The following table gives the density and volume per atom for 11 elemental crystals. The values are results of PBEsol calculations run in VASP 6.6.1.

```
crystal  structure  density (g/cm³)  volume per atom (Å³)
Zr           Pm-3m              6.4                 23.53
Gd             hcp              8.4                 31.17
V              fcc              6.3                 13.42
Si        I4_1/amd              3.1                 15.04
Tl           Pm-3m             11.0                 30.94
Na            C2/m              1.1                 36.37
Te            Cmce              7.2                 29.35
Os           Pm-3m             19.5                 16.21
Ge             P-1              6.5                 18.43
Li          I4/mmm              0.6                 19.76
Bi          P6/mmm             11.5                 30.10
```

Among the entries, Os has the highest density, at 19.5 g/cm³, and Li has the lowest density, at 0.6 g/cm³. Knowledge of the density of a crystal in this table gives little indication of its volume per atom.

For reference, density equals mean atomic mass over volume per atom. When mass is expressed in u and volume in Å³, the factor 1.6605 converts the quotient to g/cm³. Although the density of Zr (6.4 g/cm³) is close to that of V (6.3 g/cm³), the two differ clearly in volume per atom, with 23.53 Å³ against 13.42 Å³.